# Results: distance to the site's neighbours, density of states near the Fermi level and change in volume per atom for point defects in crystals that contain oxygen

This table holds the distance to the site's neighbours, density of states near the Fermi level and change in volume per atom of 6 point defects in crystals that contain oxygen, calculated with PBE+D3(BJ) in Quantum ESPRESSO.

```
crystal     crystal structure                      defect  mean distance to neighbours (Å)  DOS within 0.4 eV of the Fermi level (states/eV per atom)  change in volume (%)
SnO                    P4/nmm  In-doped, cell of 32 atoms                           2.3429                                                       0.09                -1.102
CdSn5O6                  Pmm2                     8.33% N                           2.1911                                                       0.11                 0.890
GaAgSO                   Pmm2                      25% Cl                           2.5837                                                       0.13                 1.400
Sr2CuBr2O2             I4/mmm   S-doped, cell of 35 atoms                           2.8047                                                       0.17                -1.465
CuSnO2                   P4mm  Al-doped, cell of 32 atoms                           1.8395                                                       0.27                 2.172
LiO8                     C2/m   N-doped, cell of 36 atoms                           1.1438                                                       0.28                 1.490
```

The distance to the site's neighbours ranges from 1.1438 Å for N-doped LiO8 to 2.8047 Å for S-doped Sr2CuBr2O2. On the whole, the change in volume per atom is smaller where the distance to the site's neighbours is larger. I note GaAgSO with 25% Cl against In-doped SnO as an exception: the distance to the site's neighbours is 2.5837 Å vs. 2.3429 Å, so the distance to the site's neighbours of GaAgSO with 25% Cl is larger, while its change in volume per atom, 1.400 %, is larger than the -1.102 % I get for In-doped SnO.